**The Poisson's ratio, minimum optical phonon frequency and volume per atom of crystals of space group P-4m2**

For 14 crystals of space group P-4m2, the table shows the Poisson's ratio, minimum optical phonon frequency and volume per atom. These were obtained from MACE-MPA-0 calculations in MACE 0.3.16.

| crystal | Poisson's ratio | min. optical phonon at Γ (cm⁻¹) | volume per atom (Å³) |
|---|---|---|---|
| NbGe2Sn | 0.465 | 20.71 | 27.7 |
| HoGa3Cd2Co | 0.280 | 56.17 | 19.5 |
| InAlSb2 | 0.308 | 53.88 | 32.8 |
| GePb2C | 0.357 | 57.35 | 25.0 |
| Ti2MnAl2FeCu2 | 0.290 | 103.28 | 13.2 |
| VWC2 | 0.429 | 106.25 | 11.8 |
| Fe3Co2Pt7 | 0.311 | 69.10 | 14.3 |
| AlInSbP | 0.307 | 53.62 | 27.7 |
| MnCo3Ni3Pt | 0.268 | 118.69 | 11.8 |
| Co3Ni3CuPt | 0.282 | 117.63 | 11.7 |
| B2SbAs | 0.310 | 127.35 | 16.0 |
| Al2CO | 0.273 | 282.06 | 11.3 |
| Al2PN | 0.318 | 204.05 | 14.8 |
| Si2GeSn | 0.313 | 89.38 | 24.5 |

The minimum optical phonon frequency is highest for Al2CO, with 282.06 cm⁻¹. It is lowest for NbGe2Sn, with 20.71 cm⁻¹. The minimum optical phonon frequency and the volume per atom tend to move in opposite directions. Where the minimum optical phonon frequency is higher, the volume per atom is mostly smaller. Compare Al2PN with VWC2. The minimum optical phonon frequency is higher for Al2PN (204.05 cm⁻¹) than for VWC2 (106.25 cm⁻¹). Still, the volume per atom of Al2PN is larger, at 14.8 Å³ against 11.8 Å³. The mean minimum optical phonon frequency is 55.81 cm⁻¹ for the 3 crystals that contain germanium. It is 117.46 cm⁻¹ for the remaining crystals.